Listed below are 8 crystals that contain scandium with their effective electron mass and band gap, as obtained from WC calculations in FLEUR MaX-R8.1. These calculations were performed on structures that had already been relaxed at the r2SCAN level. The mean atomic mass is not a calculated result but follows directly from the chemical formula.

| crystal | structure | electron mass (mₑ) | band gap (eV) | mean atomic mass (u) |
|---|---|---|---|---|
| ScInS2 | R-3m | 0.891 | 0.3 | 56 |
| YSc2GaN4 | R-3m | 0.311 | 0.4 | 38 |
| Sc3C2Cl | P-3m1 | 0.367 | 0.5 | 32 |
| ScNiAs | half-Heusler | 1.040 | 0.5 | 60 |
| Sc3C2Br | P-3m1 | 0.393 | 0.5 | 40 |
| ScCuNF | P3m1 | 0.564 | 0.8 | 35 |
| ScInN2 | R3m | 0.192 | 1.2 | 47 |
| LaScO3 | P-6m2 | 0.533 | 1.5 | 46 |

When the crystals are ordered by effective electron mass, the values of the band gap show no clear trend. Of all entries, LaScO3 has the largest band gap, at 1.5 eV, and ScInS2 the smallest, at 0.3 eV. Measured band gaps are usually larger than those calculated with WC.